This data set holds 11 point defects in crystals that contain arsenic with their outward shift of the neighbours, maximum shift of a host atom and defect formation energy, all calculated with PBE using the unnamed plane-wave code.

```
crystal	crystal structure	defect	mean outward shift of neighbours (Å)	max. shift of a host atom (Å)	defect formation energy (eV)
In4SbAs2P	Pmm2	P-on-Sb antisite, cell of 32 atoms	-0.202	0.20	-0.2
Ga3As2P	I-4m2	As-on-P antisite, cell of 30 atoms	0.069	0.07	0.1
In2SbAs	P-4m2	Sb-on-As antisite, cell of 32 atoms	0.127	0.14	0.2
Ga5InAsP5	P3m1	As-on-In antisite, cell of 48 atoms	0.009	0.13	1.5
In3Sb2As	C222_1	Sb vacancy (site 2 of 2), cell of 23 atoms	-0.058	0.79	1.9
In3SbAs2	Pm	As vacancy (site 4 of 4), cell of 23 atoms	-0.169	0.71	2.1
SrCu4As2	R-3m	Sr vacancy, cell of 27 atoms	-0.015	0.10	2.6
Ga2AsP	C2	As vacancy (site 3 of 3), cell of 35 atoms	-0.179	0.19	3.1
In5As3P2	Imm2	In vacancy (next to 4 As), cell of 29 atoms	-0.360	0.40	3.3
Ta2AsP	Imm2	As-on-Ta antisite (next to 2 As and 4 P), cell of 36 atoms	0.038	0.10	3.7
Nb4AsP3	C2	As-on-Nb antisite (site 2 of 3), cell of 32 atoms	0.059	0.12	4.1
```

- The outward shift of the neighbours ranged from -0.360 Å for the In vacancy in In5As3P2 to 0.127 Å for the Sb-on-As antisite in In2SbAs.
- A larger maximum shift of a host atom tended to go with a smaller outward shift of the neighbours in this table.
- Not every pair followed it. The Sb-on-As antisite in In2SbAs had a larger maximum shift of a host atom than the Sr vacancy in SrCu4As2 (0.14 Å against 0.10 Å), but an outward shift of the neighbours of 0.127 Å, which was larger than the -0.015 Å of the Sr vacancy in SrCu4As2.
- Likewise, the Sb vacancy in In3Sb2As had a larger maximum shift of a host atom than the P-on-Sb antisite in In4SbAs2P, 0.79 Å compared with 0.20 Å. Its outward shift of the neighbours, at -0.058 Å, was nevertheless larger than the -0.202 Å recorded for the P-on-Sb antisite in In4SbAs2P.

The energies listed are for neutral defects, taking the pure elements as the source and sink of exchanged atoms.